For 8 crystals of space group C2/m, the density of states near the Fermi level and density were calculated with PBE. The calculations were done in SIESTA 5.4.2. The table shows the results.

| crystal | DOS within 0.2 eV of the Fermi level (states/eV per atom) | density (g/cm³) |
|---|---|---|
| Na6ZnSb2 | 0.273 | 2.9 |
| Na6ZnTl2 | 0.426 | 3.7 |
| Al5Cu4Au | 0.216 | 6.5 |
| Zr3MoC4 | 0.365 | 7.1 |
| Li2Ag5 | 0.292 | 7.7 |
| V2Co3Cu3 | 0.670 | 8.4 |
| Ta3Al2C5 | 0.182 | 10.2 |
| TaNbN2 | 0.341 | 11.4 |

The table spans values of the density of states near the Fermi level from 0.182 states/eV per atom to 0.670 states/eV per atom. The top value is found for V2Co3Cu3. The bottom value is found for Ta3Al2C5. I could not find a clear trend between the density and the density of states near the Fermi level in this table.